The table lists the formation energies of 16 crystals of two elements, calculated with PBE in CP2K 2026.2. Mean atomic masses are taken from the formulae, not from the calculations.

| crystal | structure | mean atomic mass (u) | formation energy (eV/atom) |
|---|---|---|---|
| ScPt | CsCl type | 120.0 | -1.2120 |
| Sr4Bi3 | I-43d | 139.6 | -0.8872 |
| In6Se7 | P2_1/m | 95.5 | -0.4959 |
| ScAg2 | I4/mmm | 86.9 | -0.3014 |
| PtSb2 | P-3m1 | 146.2 | -0.2555 |
| VRu | CsCl type | 76.0 | -0.2284 |
| Mg3Sn | Cu3Au type | 47.9 | -0.0912 |
| Al5Ni | R-3c | 32.3 | -0.0898 |
| Ta3As5 | Pmmm | 114.7 | -0.0697 |
| NbW7 | C2/m | 172.5 | -0.0368 |
| Ag3Au | R-3m | 130.1 | -0.0250 |
| Ge5Sn3 | Pm | 89.9 | 0.0723 |
| SnBi4 | I4/mmm | 190.9 | 0.1464 |
| Si5Sn2 | R3m | 54.0 | 0.1863 |
| RuGe | P6_3/mmc | 86.8 | 0.3001 |
| Ge3C | P2_1/m | 57.5 | 0.8450 |

The formation energy does not follow the mean atomic mass in any clear way here. The 3 crystals that contain germanium have a mean formation energy of 0.4058 eV/atom, against -0.2585 eV/atom for the others. Values of formation energy range from -1.2120 eV/atom for ScPt to 0.8450 eV/atom for Ge3C.